## Table of density of states near the Fermi level and degree of spin polarisation near the Fermi level for crystals that contain oxygen

For 16 crystals that contain oxygen, the density of states near the Fermi level and degree of spin polarisation near the Fermi level were computed with revPBE using GPAW, and the results are collected in the following table. Prior to these calculations, the structures had been relaxed using PBE. The column of mean atomic mass is given for reference and follows from the formula alone.

```
crystal,DOS within 0.2 eV of the Fermi level (states/eV per atom),degree of spin polarisation (%),mean atomic mass (u)
TiMnPb2O6 (P4/mmm),0.1,93,61
Ba2ZrFeO6 (Fm-3m),0.3,37,52
MnWO4 (Cmmm),0.3,51,50
MnCrO4 (Cmmm),0.3,76,28
AlFeBi2O6 (P4/mmm),0.3,57,60
Sr2VO4 (I4/mmm),0.3,84,41
Sr2HfFeO6 (Fm-3m),0.4,100,51
Sr2CrO4 (I4/mmm),0.4,100,42
VBO3 (R-3c),0.4,100,22
Li4FeCuO4 (P2/m),0.4,28,21
Li4MnCuO4 (P2/m),0.5,31,21
CaNiSO (Pmmm),0.5,60,37
BiFeO3 (R3c),0.6,59,63
CoNiO2 (R-3m),0.7,100,37
CdCu3O4 (P3m1),1.0,24,46
CuSO4 (F-43m),1.0,97,27
```

For the crystals listed here, the degree of spin polarisation near the Fermi level and the mean atomic mass appear to be unrelated.